Work function and density of states near the Fermi level of films that contain tungsten

Here are 18 films that contain tungsten. Their work function and density of states near the Fermi level were calculated with LDA in GPAW. Geometries come from an earlier relaxation with PBE.

| crystal | crystal structure | film | work function (eV) | DOS within 0.2 eV of the Fermi level (states/eV per atom) |
|---|---|---|---|---|
| TiAl4W(010) | Amm2 | 9.6 Å | 4.51 | 0.7 |
| CoWP(010) | Pnma | 3.8 Å | 4.85 | 1.1 |
| NbW3C4(100) | Imm2 | 7.4 Å | 4.68 | 0.6 |
| WSi2(001) | I4/mmm | 11.8 Å | 4.63 | 0.5 |
| WMoSi2As2(100) | – | 8 Å, As at the surface | 5.03 | 0.7 |
| W3Si5Ge(010) | Fmm2 | 6.9 Å | 4.60 | 0.7 |
| W2MoSi6(001) | Immm | 14.5 Å | 5.15 | 0.4 |
| TaWSi4(100) | Cmmm | 9.2 Å | 4.51 | 0.5 |
| Tl2WCl6(111) | Fm-3m | 17.4 Å | 4.70 | 1.2 |
| WMoSi4(100) | – | 8 Å, Si at the surface | 4.62 | 0.6 |
| HfW(100) | Cmmm | 10.0 Å | 3.89 | 1.4 |
| Al2WMoSi2(100) | – | 8 Å, Al at the surface | 3.48 | 0.8 |
| TaW(010) | Cmmm | 13.9 Å | 5.00 | 0.8 |
| TiWC(11-20) | P3m1 | 7.5 Å | 3.95 | 0.8 |
| Pt3W(100) | I4/mmm | 7.8 Å | 5.70 | 0.6 |
| AuW3(111) | – | 7 Å, Au at the surface | 5.12 | 0.9 |
| WSiC2(11-20) | R3m | 9.3 Å | 4.93 | 0.4 |
| WMoSi2Ge2(100) | – | 8 Å, Ge at the surface | 4.69 | 0.6 |

There is no clear relation between the density of states near the Fermi level and the work function in this table. The work function ranges from 3.48 eV for Al2WMoSi2(100) to 5.70 eV for Pt3W(100).